# A table of mean nearest-neighbour distance, bulk modulus and shear modulus for crystals that contain copper

The table lists the mean nearest-neighbour distance, bulk modulus and shear modulus of 9 crystals that contain copper, which I calculated with PBE in VASP.

<table>
<tr><th>crystal</th><th>mean nearest-neighbour distance (Å)</th><th>bulk modulus (GPa)</th><th>shear modulus (GPa)</th></tr>
<tr><td>ZrCu2Hg (Heusler)</td><td>2.78</td><td>123</td><td>48.15</td></tr>
<tr><td>CuAuSn2 (P-3m1)</td><td>2.72</td><td>76</td><td>26.57</td></tr>
<tr><td>Al2CuAg (Pmm2)</td><td>2.68</td><td>99</td><td>34.80</td></tr>
<tr><td>Al2CuRh (Heusler)</td><td>2.60</td><td>156</td><td>49.88</td></tr>
<tr><td>Cu2Se (antifluorite)</td><td>2.53</td><td>82</td><td>5.71</td></tr>
<tr><td>LiTi4CuS8 (F-43m)</td><td>2.34</td><td>79</td><td>28.68</td></tr>
<tr><td>NaLiCu2O4 (P-1)</td><td>1.95</td><td>69</td><td>34.12</td></tr>
<tr><td>LuInCu2O4 (P-3m1)</td><td>1.94</td><td>123</td><td>37.99</td></tr>
<tr><td>ScInCu2O4 (P-3m1)</td><td>1.93</td><td>128</td><td>40.92</td></tr>
</table>

Al2CuRh has the highest shear modulus in the table (49.88 GPa), and Cu2Se has the lowest shear modulus (5.71 GPa). Broadly, the shear modulus rises with the bulk modulus across the table, though not in every case. Cu2Se and NaLiCu2O4 go against this. Cu2Se has the higher bulk modulus of the two (82 GPa against 69 GPa), but its shear modulus of 5.71 GPa is lower than the 34.12 GPa of NaLiCu2O4.

The calculations say nothing about whether each of these crystals can actually be made. Some are known only on paper.